### A table of net spin moments per atom for crystals that contain silver

Below are calculated values of the net spin moments per atom for 10 crystals that contain silver, obtained with LDA in SIESTA. All structures were relaxed with PBEsol before these calculations. Unlike the other columns, the mean atomic mass comes straight from the chemical formula and was not calculated.

| crystal | mean atomic mass (u) | net moment per atom (μB) |
|---|---|---|
| Al6Co2NiCuAg2 (Pmm2) | 51.48 | 0.022 |
| TiAg3 (Cu3Au type) | 92.87 | 0.499 |
| Mn3Cu5Ag2 (P4/mmm) | 69.83 | 1.073 |
| Co6Ag (P-3m1) | 65.92 | 1.332 |
| K2MnAgF6 (Fm-3m) | 35.50 | 0.400 |
| K2AgRuF6 (Fm-3m) | 40.11 | 0.100 |
| VAg4 (C2/m) | 96.48 | 0.000 |
| Mn2CuAgP2 (Pmm2) | 57.21 | 0.000 |
| Ba2CoAg2Se2O2 (I4/mmm) | 82.14 | 0.257 |
| HfTiAg3 (P4mm) | 109.99 | 0.044 |

We see no clear connection between the mean atomic mass and the net spin moment per atom among these crystals.